# Calculation results for films with (0001) faces, density of states near the Fermi level and work function

Below are 12 films with (0001) faces. For each, the density of states near the Fermi level and work function were calculated. The calculations used PBEsol in the unnamed plane-wave code.

```
crystal          crystal structure                     film  DOS within 0.2 eV of the Fermi level (states/eV per atom)  work function (eV)
BaMo3Te3(0001)              P6_3/m                    9.1 Å                                                       0.38                3.47
Mg3Cd3Sn2(0001)                  –  10 Å, Cd at the surface                                                       0.38                4.00
CuPd(0001)                       –   8 Å, Pd at the surface                                                       0.42                5.36
InAuSn(0001)                  R-3m                   15.3 Å                                                       0.42                4.18
TaGeAs(0001)                     –   9 Å, As at the surface                                                       0.42                4.48
Cu3Sn2Pb3(0001)                  –  11 Å, Cu at the surface                                                       0.52                4.51
TaGe2(0001)                 P6_222                   17.9 Å                                                       0.58                4.44
Hf5Sn6Sb4(0001)                  –  13 Å, Sb at the surface                                                       0.69                4.19
IrRu(0001)                       –   9 Å, Ir at the surface                                                       0.91                5.53
Mn3Fe3Sn2(0001)                  –   8 Å, Fe at the surface                                                       0.95                4.73
Ti4Al3(0001)                P6_3/m                    4.5 Å                                                       1.64                4.43
Pr(0001)                         –   8 Å, Pr at the surface                                                       5.96                3.51
```

Sorting by the density of states near the Fermi level does not sort the work function in any clear way.